This table holds 8 films that contain cadmium. Each row gives the surface energy and mean nearest-neighbour distance, calculated with SevenNet-0 in SevenNet 0.13.0.

| crystal | crystal structure | film | surface energy (J/m²) | mean nearest-neighbour distance (Å) |
|---|---|---|---|---|
| Mg4CdO5(010) | Immm | 6.6 Å | 0.7 | 2.14 |
| Tl2CdSnTe4(100) | I-42m | 8.7 Å | 0.1 | 3.00 |
| CdTe(10-10) | wurtzite | 16.1 Å | 0.2 | 2.83 |
| ZnCdO2(11-20) | R3m | 8.4 Å | 0.6 | 2.00 |
| HgCdTe2(110) | Pmc2_1 | 8.0 Å | 0.1 | 2.79 |
| Mg3CdO4(010) | C2/m | 4.6 Å | 1.9 | 2.11 |
| Zn3CdO4(010) | Cm | 8.3 Å | 0.7 | 1.98 |
| Mg2ZnCdS4(11-20) | R-3m | 9.2 Å | 0.6 | 2.46 |

As a rule, a higher surface energy comes with a smaller mean nearest-neighbour distance. The rule is a tendency, not a law. An exception is Mg4CdO5(010) against ZnCdO2(11-20). Its surface energy is higher (0.7 J/m² against 0.6 J/m²), yet its mean nearest-neighbour distance is larger (2.14 Å against 2.00 Å). The 3 crystals that contain tellurium have a mean surface energy of 0.1 J/m². The others have a mean of 0.9 J/m².